The defect formation energy and maximum shift of a host atom shown below were not measured but calculated, with SevenNet-0 in SevenNet, for 10 point defects in crystals that contain phosphorus.

| crystal | crystal structure | defect | defect formation energy (eV) | max. shift of a host atom (Å) |
|---|---|---|---|---|
| Si2P2S | Cmc2_1 | Si vacancy, cell of 29 atoms | 2.3 | 0.95 |
| LaZnPO | Pmmn | O interstitial, +0.5% biaxial strain in the (100) plane, cell of 33 atoms | -1.6 | 0.53 |
| Ga2In2AsPN2 | Pm | In vacancy (site 1 of 4), cell of 23 atoms | 1.6 | 0.40 |
| Al3B2AsP4 | R3m | B-on-Al antisite (site 3 of 3), cell of 40 atoms | 0.4 | 0.32 |
| Mg2AlInP2O10 | P2_1 | O vacancy (site 5 of 10), cell of 31 atoms | 5.4 | 0.28 |
| Al3AsP2 | C222 | Al interstitial, cell of 25 atoms | 2.0 | 0.28 |
| AlGa2PN2 | P3m1 | Ga vacancy (site 2 of 4), cell of 35 atoms | 1.9 | 0.22 |
| Sr2AgAuP2 | P-6m2 | P-on-Ag antisite, cell of 24 atoms | 0.4 | 0.11 |
| AlGa5P6 | P3m1 | Ga-on-P antisite (site 2 of 6), cell of 36 atoms | 1.4 | 0.10 |
| Ga2AsP | P3m1 | P-on-As antisite (site 1 of 3), cell of 36 atoms | -0.2 | 0.08 |

Of all the crystals listed, the Si vacancy in Si2P2S has the largest maximum shift of a host atom (0.95 Å) and the P-on-As antisite in Ga2AsP the smallest (0.08 Å). If we compare the maximum shift of a host atom with the defect formation energy, no clear pattern appears in these data.

We treat every defect as neutral, and the energies assume that atoms are exchanged with the pure elements.